We calculated the minimum optical phonon frequency and longitudinal speed of sound of 12 crystals that contain aluminium with PET-OMat-S, using UPET. The results are shown in the table below. The column with the mean atomic mass is different from the others, because it depends only on the formula and not on any calculation.

```
crystal        structure  min. optical phonon at Γ (cm⁻¹)  longitudinal speed of sound (km/s)  mean atomic mass (u)
Sc3AlGaN5             Cm                             73.1                                8.41                    30
ZrAl2        cubic Laves                            152.5                                7.01                    48
Al5Rh4Ru            P4/m                            129.2                                6.57                    65
AlWC2              P-6m2                            204.6                                6.37                    59
AlWN2               P3m1                            171.3                                6.31                    60
TiAl3Ni4           Im-3m                            114.2                                6.27                    45
HfAlC2             P-6m2                            222.3                                5.98                    57
Al3Ga2As3P2           Cm                             83.2                                5.78                    51
NbAlCuRh            P4mm                            136.7                                5.76                    72
AlCuPt              Imma                            -81.5                                4.58                    95
Al3BiSbP            P3m1                             38.4                                4.50                    74
AlIn3BiAs3          Amm2                             18.4                                3.65                   101
```

In this table, a higher mean atomic mass mostly comes with a lower longitudinal speed of sound. We should read this as a tendency, since not every pair of crystals follows it. Al5Rh4Ru does not follow this pattern. Its mean atomic mass of 65 u is higher than the 51 u of Al3Ga2As3P2, yet its longitudinal speed of sound, 6.57 km/s, is higher than that of Al3Ga2As3P2 (5.78 km/s). The crystal with the highest longitudinal speed of sound is Sc3AlGaN5 (8.41 km/s), and the one with the lowest longitudinal speed of sound is AlIn3BiAs3 (3.65 km/s).

When you read the table, look out for negative numbers. They stand for imaginary frequencies, and an imaginary frequency means the structure is not stable as it is. We should add that whether every one of these crystals can be made is not something these calculations reveal. Some of them are only on paper.